## Formation energy, volume per atom and density of crystals of four elements from calculation

We calculated the formation energy, volume per atom and density of 19 crystals of four elements with PBEsol in VASP, and the table collects the results. The mean atomic mass needs no calculation beyond the formula itself.

| crystal | structure | mean atomic mass (u) | formation energy (eV/atom) | volume per atom (Å³) | density (g/cm³) |
|---|---|---|---|---|---|
| Ta3Nb3As5P | Cm | 102.3 | -0.73 | 16.846 | 10.1 |
| Al3GaInSb5 | R3m | 87.4 | -0.09 | 30.204 | 4.8 |
| Pd6Pt2Si7Ge | Pm | 81.1 | -0.64 | 14.787 | 9.1 |
| Zr6SiSnB | P-6 | 78.3 | -0.60 | 19.206 | 6.8 |
| MnFeNi3Pd3 | Amm2 | 75.8 | -0.08 | 12.516 | 10.1 |
| Zn2CdSe2S | Imm2 | 72.2 | -0.66 | 23.124 | 5.2 |
| Ga6Sb2AsP3 | P1 | 69.1 | -0.26 | 23.034 | 5.0 |
| Zn2AgBiO4 | Pmc2_1 | 64.0 | -0.89 | 13.493 | 7.9 |
| Ba2LaSbO6 | Fm-3m | 63.1 | -2.73 | 16.046 | 6.5 |
| ZrTi2TaSi4 | Cmmm | 60.0 | -0.53 | 15.376 | 6.5 |
| BaSrZr2O6 | R3m | 50.3 | -3.38 | 14.407 | 5.8 |
| HfV2WO8 | Pmmm | 49.4 | -2.54 | 10.926 | 7.5 |
| LuYGe2O7 | C2 | 47.4 | -2.69 | 13.738 | 5.7 |
| ZrTiCd2O6 | R3 | 46.0 | -2.39 | 12.464 | 6.1 |
| VCrRu2N4 | P3m1 | 45.1 | -0.24 | 8.869 | 8.5 |
| KYMo2O6 | P4/mmm | 41.6 | -2.33 | 12.023 | 5.7 |
| Ti2NbCN2 | P-3m1 | 38.1 | -1.39 | 9.910 | 6.4 |
| ScZn2Al3O8 | R-3m | 27.5 | -2.77 | 10.048 | 4.5 |
| VMnB2O6 | R-3 | 22.3 | -2.24 | 8.946 | 4.1 |

Among these crystals, VCrRu2N4 has the smallest volume per atom, 8.869 Å³, while that of Al3GaInSb5 is largest, 30.204 Å³. A higher mean atomic mass tends to go with a larger volume per atom in this table. For MnFeNi3Pd3 and ZrTi2TaSi4, the mean atomic mass is 75.8 u and 60.0 u, and the volume per atom is 12.516 Å³ and 15.376 Å³. Here the crystal with the higher mean atomic mass has the smaller volume per atom, against the tendency.